## Computed defect formation energy, maximum shift of a host atom and outward shift of the neighbours, point defects in crystals that contain arsenic

The data set covers 9 point defects in crystals that contain arsenic. Their defect formation energy, maximum shift of a host atom and outward shift of the neighbours are computed values, from PET-MAD-S 1.6 calculations run in UPET.

| crystal | crystal structure | defect | defect formation energy (eV) | max. shift of a host atom (Å) | mean outward shift of neighbours (Å) |
|---|---|---|---|---|---|
| BaCuAs | P6_3/mmc | As vacancy, cell of 23 atoms | 4.0 | 0.314 | 0.31 |
| Sr2Pd4SbAs2P | P4mm | As-on-Pd antisite (next to 2 As and 2 P), cell of 30 atoms | 1.9 | 0.475 | 0.21 |
| YScTa2Ga4As4 | C222 | Ta vacancy, cell of 23 atoms | 2.1 | 0.300 | 0.17 |
| RbZn4As3 | P4/mmm | As-on-Zn antisite, cell of 32 atoms | 2.0 | 0.122 | 0.06 |
| Nb2AsP | Cc | P vacancy (site 1 of 2), cell of 31 atoms | 4.3 | 0.045 | 0.00 |
| ScAs | rock salt | Sc vacancy, cell of 31 atoms | 2.1 | 0.046 | -0.02 |
| Sb2As2Te5Se | Cm | Te vacancy (site 3 of 5), cell of 29 atoms | 1.4 | 0.758 | -0.09 |
| Ga3AlAs4 | Pm | Al vacancy (site 2 of 2), cell of 31 atoms | 3.9 | 0.198 | -0.12 |
| Zn4HgAs3 | P4/mmm | As-on-Hg antisite, cell of 32 atoms | 1.7 | 0.599 | -0.32 |

On the whole, maximum shift of a host atom and defect formation energy move in opposite directions: where the maximum shift of a host atom is larger, the defect formation energy tends to be lower. One counter-example is the As vacancy in BaCuAs, whose maximum shift of a host atom of 0.314 Å is larger than the 0.122 Å of the As-on-Zn antisite in RbZn4As3. Even so, its defect formation energy is higher, at 4.0 eV compared with 2.0 eV. The largest maximum shift of a host atom in the table belongs to the Te vacancy in Sb2As2Te5Se (0.758 Å), and the smallest to the P vacancy in Nb2AsP (0.045 Å). The pure elements serve as the source and sink of exchanged atoms, and all defects are neutral.